# Calculated density of states near the Fermi level and maximum atomic spin moment for point defects in crystals that contain chromium

We calculated density of states near the Fermi level and maximum atomic spin moment for 9 point defects in crystals that contain chromium with r2SCAN, using VASP. The table gives the results. The underlying structures come from a prior relaxation with PBE.

| crystal | crystal structure | defect | DOS within 0.4 eV of the Fermi level (states/eV per atom) | max. spin moment of an atom (μB) |
|---|---|---|---|---|
| NaCrN2 | I-42d | Na-on-Cr antisite, cell of 32 atoms | 0.15 | 1.26 |
| Cr2Se3 | R-3 | 25% Sn | 0.24 | 3.26 |
| HfTaCr4N6 | P3m1 | 25% Ru | 0.34 | 2.72 |
| Ti4Cr2CN | P-3m1 | C vacancy, cell of 31 atoms | 0.67 | 2.90 |
| CrAlMo | I4mm | Mo vacancy, cell of 26 atoms | 0.57 | 2.07 |
| CrSi2 | I4/mmm | Cr-on-Si antisite, cell of 27 atoms | 0.25 | 2.60 |
| TiCrCN | R3m | C vacancy, cell of 27 atoms | 0.35 | 2.48 |
| Cr5Te8 | P-3m1 | 20% V | 0.31 | 3.29 |
| CrSb2 | I4/mcm | Sb vacancy, cell of 23 atoms | 0.55 | 3.42 |

Across these crystals, the maximum atomic spin moment gives no clear indication of the density of states near the Fermi level. The density of states near the Fermi level is highest for the C vacancy in Ti4Cr2CN, at 0.67 states/eV per atom, and lowest for the Na-on-Cr antisite in NaCrN2, at 0.15 states/eV per atom.